For 9 crystals that contain zirconium, the table gives the mean nearest-neighbour distance and density as calculated with SCAN in VASP.

```
crystal             mean nearest-neighbour distance (Å)  density (g/cm³)
ZrSiGeO6 (P2)                                    1.6952              2.9
ZrWO5 (I4mm)                                     1.8658              4.3
ZrO2 (Pbcn)                                      2.0427              5.5
ZrTi5N6 (C2/m)                                   2.1051              5.8
ZrHf5C3N3 (Cm)                                   2.2648             12.3
Ba2ZrPbO6 (P4/mmm)                               2.2801              7.3
ZrCo2Si2 (I4/mmm)                                2.3472              6.7
Zr2CS (P6_3/mmc)                                 2.4146              6.1
Zr2Hf2C (P4/mmm)                                 2.4574              9.6
```

- In the table, ZrHf5C3N3 has the highest density, at 12.3 g/cm³, and ZrSiGeO6 has the lowest density, at 2.9 g/cm³.
- In most cases, a crystal whose density is higher also has a larger mean nearest-neighbour distance.
- Compare ZrHf5C3N3 with Zr2CS: the density is 12.3 g/cm³ and 6.1 g/cm³, so ZrHf5C3N3 has the higher density. The mean nearest-neighbour distance of ZrHf5C3N3 (2.2648 Å) is nevertheless smaller than that of Zr2CS (2.4146 Å).
- Averaged over the 3 crystals that contain carbon, the density is 9.3 g/cm³. Averaged over the others, it is 5.4 g/cm³.

These results do not establish that each crystal can be made. Some of the structures exist only on paper.